# Properties of films that contain carbon: mean nearest-neighbour distance and work function

Calculations with PBEsol, performed in VASP, provide the mean nearest-neighbour distance and work function of the 15 films that contain carbon shown below.

| crystal | crystal structure | film | mean nearest-neighbour distance (Å) | work function (eV) |
|---|---|---|---|---|
| Zr2NbCN2(010) | Imm2 | 9.0 Å | 2.1732 | 2.786 |
| Hf2TiCN2(11-20) | P3m1 | 7.9 Å | 2.1101 | 3.211 |
| Y2MgC2(11-20) | P-6m2 | 5.6 Å | 2.2324 | 3.283 |
| NbC(001) | rock salt | 4.4 Å | 2.1267 | 3.403 |
| TaC(001) | rock salt | 8.9 Å | 2.1254 | 3.597 |
| Ti2CN(11-20) | R-3m | 9.0 Å | 2.0469 | 3.716 |
| Sc2CO(10-10) | R-3m | 4.6 Å | 2.0711 | 3.809 |
| TaNbCN(11-20) | R3m | 7.8 Å | 2.0934 | 3.963 |
| TaNbC2(11-20) | R-3m | 7.9 Å | 2.1415 | 3.995 |
| Si2C(100) | Imma | 7.7 Å | 1.7867 | 4.454 |
| Si5Ge3C2(100) | I-4m2 | 3.6 Å | 2.1345 | 4.483 |
| InC(0001) | P6_3/mmc | 5.0 Å | 2.2165 | 4.498 |
| CdSiCS(11-20) | P3m1 | 5.0 Å | 2.0140 | 4.512 |
| WSiC2(11-20) | P6_3mc | 7.7 Å | 1.8932 | 4.714 |
| W5Si5Ge3C2(100) | – | 8 Å, C at the surface | 2.3780 | 4.777 |

Values of the work function extend from 4.777 eV in the case of W5Si5Ge3C2(100) to 2.786 eV in the case of Zr2NbCN2(010). Within this set, the mean nearest-neighbour distance does not follow the work function in any recognizable way. A mean work function of 4.588 eV is found for the 5 crystals that contain silicon, against 3.626 eV for all others in the table. The mean nearest-neighbour distance of WSiC2(11-20) is 1.8932 Å, that of W5Si5Ge3C2(100) is 2.3780 Å, even though their work function is nearly identical (4.714 eV and 4.777 eV).